**Table of ionisation energy, electron affinity, minimum direct gap and surface energy for films that contain yttrium**

Ionisation energy, electron affinity, minimum direct gap and surface energy, calculated with PBEsol in CP2K 2026.2, for 12 films that contain yttrium. Values are below.

```
crystal        crystal structure    film  ionisation energy (eV)  electron affinity (eV)  minimum direct gap (eV)  surface energy (J/m²)
LaYO3(11-20)                P3m1   3.8 Å                     4.4                     1.4                      3.2                  1.060
YAl2N3(10-10)              P-3m1  13.4 Å                     2.3                     2.1                      0.2                  2.463
RbYS2(11-20)                R-3m   6.1 Å                     4.0                     2.3                      1.7                  0.782
YCuSO(11-20)                 R3m  11.4 Å                     4.0                     2.5                      1.5                  0.986
Y2ScInN4(110)               P4mm  11.9 Å                     3.6                     2.7                      0.9                  0.973
LaYS3(11-20)                P3m1   9.0 Å                     4.8                     2.7                      2.2                  0.683
YScInN3(100)                C2/m  14.7 Å                     3.3                     2.7                      0.5                  2.347
Y2ScAlN4(010)               C2/m   4.9 Å                     3.3                     2.7                      0.6                  2.483
Y2TeO2(100)               I4/mmm   3.9 Å                     4.4                     3.1                      1.3                  0.961
YSc4N5(100)                 C2/m   9.3 Å                     3.9                     3.3                      0.6                  3.074
LiYS2(11-20)                R-3m   5.8 Å                     4.5                     3.3                      1.2                  1.138
YAsO4(110)              I4_1/amd   7.5 Å                     7.6                     4.5                      3.2                  0.885
```

Split the table. The 5 crystals that contain nitrogen have a mean minimum direct gap of 0.6 eV. The remaining ones have 2.0 eV. Where the minimum direct gap is larger, the ionisation energy is mostly higher as well. Not all pairs follow. For RbYS2(11-20), minimum direct gap is 1.7 eV and ionisation energy is 4.0 eV. For LiYS2(11-20), minimum direct gap is 1.2 eV and ionisation energy is 4.5 eV. So the larger minimum direct gap comes with the lower ionisation energy here.